# Results: mean nearest-neighbour distance and density for crystals that contain niobium

For 12 crystals that contain niobium I calculated the mean nearest-neighbour distance and density with PBE, using GPAW. The results are in the table. Whether every crystal here can actually be made is not something these calculations show. Some are only known on paper.

```
crystal,mean nearest-neighbour distance (Å),density (g/cm³)
NbPb2 (P6_222),3.0194,11.9
Ta2NbAl6 (C222),2.7235,6.7
Nb3Rh (Pm-3n),2.6559,9.2
NbWSi4 (C2/m),2.6532,7.6
Nb2GeSe (Imm2),2.6325,7.9
Ta2Nb4AsP5 (Cm),2.5457,8.2
NbRuB (P-62m),2.3625,9.2
Hf2TaNbC4 (P4/mmm),2.2622,11.9
Ta2NbCN2 (P3m1),2.2290,12.3
NbWO4 (P-42_1m),2.0092,8.1
NbSiC2 (P-4m2),1.9758,4.8
NbBiO4 (Pnna),1.9491,7.0
```

NbPb2 has the largest mean nearest-neighbour distance in the table, 3.0194 Å, and NbBiO4 has the smallest mean nearest-neighbour distance, 1.9491 Å. Set side by side, the densities and mean nearest-neighbour distances of these crystals show no clear pattern.